# Crystals that contain oxygen: volume per atom, elastic constant C12 and shear modulus

We calculated the volume per atom, elastic constant C12 and shear modulus for 13 crystals that contain oxygen with PET-MAD-S 1.6 in UPET, and the results are listed below.

| crystal | volume per atom (Å³) | C12 (GPa) | shear modulus (GPa) |
|---|---|---|---|
| ReMoO6 (P4/mmm) | 13.366 | 61 | 119.41 |
| HfO2 (rutile) | 12.526 | 192 | 108.71 |
| Li2TiWO6 (P4/m) | 10.581 | 103 | 97.48 |
| Ba2VInO6 (P4/mmm) | 13.599 | 98 | 89.63 |
| SbO2 (fluorite) | 12.238 | 100 | 87.33 |
| ZnO (rock salt) | 9.686 | 143 | 75.55 |
| In2O3 (R-3c) | 12.738 | 152 | 69.69 |
| Ba2ZrO4 (I4/mmm) | 16.909 | 51 | 62.09 |
| MoGeO2 (R-3m) | 11.713 | 150 | 60.76 |
| GeSnO4 (I4_1/a) | 10.376 | 183 | 58.94 |
| CdO (rock salt) | 13.012 | 112 | 55.05 |
| ZnSnO3 (R-3) | 11.398 | 154 | 53.75 |
| Bi2TeO2 (I4/mmm) | 20.322 | 61 | 34.36 |

The highest elastic constant C12 belongs to HfO2 (192 GPa), and the lowest to Ba2ZrO4 (51 GPa). Crystals with a higher elastic constant C12 mostly have a smaller volume per atom. Here is one case that does not fit: the elastic constant C12 is 192 GPa for HfO2 and 143 GPa for ZnO, while the volume per atom is 12.526 Å³ for HfO2 and 9.686 Å³ for ZnO, so HfO2 has the larger volume per atom of the two.